Below are the density, lattice parameter a and band gap of 14 crystals of space group P3m1 that contain antimony. They were calculated, not measured. The method was rVV10, and the program was Quantum ESPRESSO 7.5. Mean atomic masses come from the formulas alone. No calculation was needed for them. The results do not establish that all of these crystals can be made. Several may exist only on paper.

| crystal | density (g/cm³) | a (Å) | band gap (eV) | mean atomic mass (u) |
|---|---|---|---|---|
| ScSn2SbTe5 | 5.84 | 4.3923 | 0.27 | 116 |
| ScGeSnSbTe5 | 5.79 | 4.3394 | 0.44 | 111 |
| GaInSb2 | 5.29 | 4.5421 | 0.00 | 107 |
| AlGe2SbTe5 | 5.77 | 4.2588 | 0.00 | 104 |
| Ge2BiSbSe5 | 5.91 | 4.0780 | 0.00 | 97 |
| InAlSb2 | 4.78 | 4.5385 | 0.00 | 96 |
| InBSb2 | 5.69 | 4.1334 | 0.00 | 92 |
| ScSn2SbSe5 | 5.40 | 4.1243 | 0.36 | 89 |
| ScGeSnSbSe5 | 5.30 | 4.0721 | 0.50 | 84 |
| Ga3GeSbSe7 | 5.50 | 3.9051 | 0.00 | 80 |
| ScGe2SbSe5 | 5.19 | 4.0202 | 0.61 | 79 |
| Sc3GeSbSe7 | 4.81 | 3.9676 | 0.82 | 74 |
| AlB2Sb3 | 5.51 | 3.7437 | 0.00 | 69 |
| In3GeSbS7 | 4.57 | 3.8973 | 0.50 | 64 |

The lattice parameter a ranges from 3.7437 Å for AlB2Sb3 to 4.5421 Å for GaInSb2. Crystals with a higher mean atomic mass mostly have a larger lattice parameter a as well.

ScSn2SbTe5 does not fit this pattern when set beside GaInSb2. Its mean atomic mass is higher, 116 u against 107 u. Its lattice parameter a is smaller, 4.3923 Å against 4.5421 Å. The tendency also fails for ScGeSnSbTe5 relative to InAlSb2. Here ScGeSnSbTe5 is the crystal with the higher mean atomic mass, 111 u as opposed to 96 u. Its lattice parameter a, however, is smaller than that of InAlSb2, with 4.3394 Å as opposed to 4.5385 Å. The 3 crystals that contain tellurium have a mean lattice parameter a of 4.3302 Å. The others have a mean of 4.0929 Å.